# Maximum atomic spin moment and density of states near the Fermi level of point defects in crystals that contain iron

Values: maximum atomic spin moment and density of states near the Fermi level of 10 point defects in crystals that contain iron, obtained from WC calculations run in FLEUR. Each structure was first relaxed with PBEsol.

\begin{tabular}{lrrrr}
\hline
crystal & crystal structure & defect & max. spin moment of an atom (μB) & DOS within 0.4 eV of the Fermi level (states/eV per atom) \\
\hline
Al2FeIr & Heusler & 25\% Zn & 0.835 & 0.787 \\
HfFe2 & cubic Laves & 25\% Zr & 1.725 & 0.921 \\
AlFe3H & Pm-3m & 25\% Cd & 2.168 & 0.682 \\
FeCo2B & Pnma & 25\% Mn & 2.578 & 0.942 \\
FeNiPt & P3m1 & 25\% Cu & 2.717 & 0.970 \\
Fe2NiPd & P4/mmm & 25\% Co & 2.740 & 0.851 \\
FeNi3 & P4/mmm & 25\% Ga, +2.4\% biaxial strain in the (001) plane & 2.806 & 0.839 \\
Fe3Co2Ni & P4/mmm & 16.7\% Pt & 2.903 & 0.942 \\
FeNi5Pt2 & P4/mmm & 5\% Pd & 2.920 & 1.244 \\
Fe4Ni7Pt5 & Cmm2 & 20\% Ir & 3.009 & 1.003 \\
\hline
\end{tabular}

Crystals with a higher density of states near the Fermi level mostly have a larger maximum atomic spin moment as well. Compare FeCo2B with 25% Mn and FeNi3 with 25% Ga: the density of states near the Fermi level is 0.942 states/eV per atom against 0.839 states/eV per atom, so higher for FeCo2B with 25% Mn, but the maximum atomic spin moment of FeCo2B with 25% Mn, 2.578 μB, is smaller than the 2.806 μB of FeNi3 with 25% Ga. The highest density of states near the Fermi level belongs to FeNi5Pt2 with 5% Pd (1.244 states/eV per atom), the lowest to AlFe3H with 25% Cd (0.682 states/eV per atom).